### Calculated band gap, mean nearest-neighbour distance and ionisation energy for films with (001) faces that contain tellurium

Here I have collected band gap, mean nearest-neighbour distance and ionisation energy for 8 films with (001) faces that contain tellurium. All values were calculated with PBEsol, using VASP 6.6.1.

```
crystal           crystal structure                     film  band gap (eV)  mean nearest-neighbour distance (Å)  ionisation energy (eV)
Pb3TeSe2(001)                  Immm                   19.8 Å           0.18                                 2.98                    4.43
PbTe(001)                         –  10 Å, Pb at the surface           0.76                                 3.13                    4.53
Ta3In3Te4O8(001)                  –   8 Å, Te at the surface           0.15                                 2.14                    4.75
LiScTe4(001)                 P2_1/c                    7.0 Å           0.57                                 2.81                    4.86
BaTeO3(001)                  P2_1/m                   13.5 Å           2.42                                 2.05                    5.14
Na3PTeS3(001)                     –  14 Å, Te at the surface           1.65                                 2.40                    5.63
Zn2Te3O8(001)                  C2/c                    5.8 Å           3.31                                 1.88                    5.85
TeO2(001)                  P4_32_12                   11.2 Å           3.02                                 1.90                    6.08
```

The largest band gap in the table belongs to Zn2Te3O8(001) (3.31 eV), the smallest to Ta3In3Te4O8(001) (0.15 eV). Crystals with a higher ionisation energy tend to have a larger band gap as well, though not in every case. For Ta3In3Te4O8(001) and Pb3TeSe2(001) the order is different: Ta3In3Te4O8(001) has the higher ionisation energy (4.75 eV versus 4.43 eV), while its band gap (0.15 eV) is smaller than that of Pb3TeSe2(001) (0.18 eV). For the 4 entries that contain oxygen, the mean band gap is 2.23 eV. The remaining entries give 0.79 eV.